The table below covers 9 crystals of the CsCl type. Its columns give the shear modulus and mean nearest-neighbour distance. None of these values was measured. They come from PET-MAD-S 1.6 calculations in UPET 0.3.1.

```
crystal  shear modulus (GPa)  mean nearest-neighbour distance (Å)
CsI                     8.03                                3.984
LuHg                   30.35                                3.134
AuSn                    3.54                                3.038
LiSc                   22.28                                3.021
SiSn                    5.20                                3.001
YCu                    32.78                                3.000
AlIr                  117.85                                2.596
OsSi                  140.19                                2.538
GaNi                   39.57                                2.493
```

- Compare the mean nearest-neighbour distance with the shear modulus. On the whole, a larger mean nearest-neighbour distance comes with a lower shear modulus.
- Take LuHg and SiSn. The mean nearest-neighbour distance of LuHg is larger, 3.134 Å against 3.001 Å. But its shear modulus is higher, 30.35 GPa against 5.20 GPa.
- Here is a pair with almost the same mean nearest-neighbour distance: OsSi at 2.538 Å, GaNi at 2.493 Å. The shear modulus tells them apart. It is 140.19 GPa for OsSi and 39.57 GPa for GaNi.